# The density and mean nearest-neighbour distance of crystals that contain gallium

The table lists the density and mean nearest-neighbour distance of 17 crystals that contain gallium, calculated with GFN1-xTB in tblite. Unlike the other columns, the mean atomic mass needs no calculation. The formula gives it.

```
crystal	structure	density (g/cm³)	mean nearest-neighbour distance (Å)	mean atomic mass (u)
Ga4SbAs3	P3m1	5.13	2.517	78.2
GaInAs2	R3m	5.50	2.513	83.6
AlGaIn4As2P4	C222	4.60	2.488	69.1
Ga8As7P	Pm	4.84	2.484	69.6
Ga3InAs4	R3m	5.32	2.482	78.0
Ga6As5P	P3m1	4.80	2.481	68.7
Ga5SbP4	R3m	4.17	2.453	59.4
AlGa2In3As3P3	Cm	4.76	2.450	69.0
Al2Ga4As3P3	C2	4.00	2.420	54.2
AlGa2AsP2	Imm2	3.76	2.419	50.5
AlGa2SbP4	Amm2	4.00	2.414	51.5
Al6GaP7	Cm	2.46	2.405	32.0
Al7Ga2As6P3	Cm	3.68	2.400	48.4
Al3GaAsP3	Cm	3.05	2.393	39.8
Ga4As2PN	R3m	4.71	2.307	59.2
Al6Ga2P7N	Cm	2.70	2.289	33.3
Ga2In2SbN3	P3m1	6.73	2.165	66.6
```

In this set, Ga2In2SbN3 has the highest density: 6.73 g/cm³. Al6GaP7 lies at the other end, with 2.46 g/cm³. There is a trend here. As the density goes up, the mean atomic mass tends to go up too. Expect some exceptions.

The trend does not hold for every pair. Compare Ga2In2SbN3 with Ga8As7P. The density of Ga2In2SbN3 is 6.73 g/cm³, that of Ga8As7P is 4.84 g/cm³. But the mean atomic mass of Ga2In2SbN3 is lower, at 66.6 u against 69.6 u. The atoms of Ga8As7P are heavier than those of Ga2In2SbN3. Still, Ga8As7P has the lower density. This is fully explained by volume. The volume per atom is 23.9 Å³ for Ga8As7P and 16.4 Å³ for Ga2In2SbN3. Compare two groups. Group one: the 13 crystals that contain phosphorus, with a mean density of 3.96 g/cm³. Group two: the rest, with 5.67 g/cm³.